Listed below are 12 films with (100) faces that contain oxygen with their electron affinity, ionisation energy and band gap, each worked out in GPAW with PBE. The atomic positions and cell shapes were relaxed in advance, using PBEsol.

| crystal | crystal structure | film | electron affinity (eV) | ionisation energy (eV) | band gap (eV) |
|---|---|---|---|---|---|
| ScGa2InO6(100) | – | 13 Å, Sc at the surface | 3.9 | 6.41 | 2.490 |
| MgZnO2(100) | Pmn2_1 | 9.8 Å | 3.6 | 5.71 | 2.153 |
| Y2Si3N4O3(100) | P-42_1m | 3.8 Å | 2.4 | 4.97 | 2.573 |
| TiGeO4(100) | Cmmm | 9.6 Å | 6.3 | 7.45 | 1.142 |
| VSbO4(100) | I-4m2 | 3.9 Å | 4.3 | 6.78 | 2.443 |
| SiO2(100) | P2_1 | 13.1 Å | 4.7 | 6.49 | 1.802 |
| ZrHfO4(100) | Pmmn | 7.1 Å | 2.2 | 5.78 | 3.530 |
| ZrO2(100) | Pca2_1 | 5.3 Å | 3.7 | 7.33 | 3.588 |
| ZrTiO4(100) | I-4m2 | 7.8 Å | 3.9 | 6.83 | 2.907 |
| GaInO3(100) | C2/m | 12.7 Å | 5.0 | 6.76 | 1.780 |
| HfO2(100) | P4_2/nmc | 7.1 Å | 2.0 | 5.74 | 3.746 |
| AlGa2InO6(100) | – | 12 Å, In at the surface | 4.1 | 6.57 | 2.436 |

The ionisation energy and the electron affinity mostly go up together in this table: a higher ionisation energy usually comes with a larger electron affinity. Not all crystals follow this pattern. The ionisation energy is higher for ZrO2(100) (7.33 eV) than for SiO2(100) (6.49 eV), whereas the electron affinity of ZrO2(100) (3.7 eV) is smaller than that of SiO2(100) (4.7 eV). No crystal here goes above the ionisation energy of TiGeO4(100), which is 7.45 eV, or below that of Y2Si3N4O3(100), which is 4.97 eV.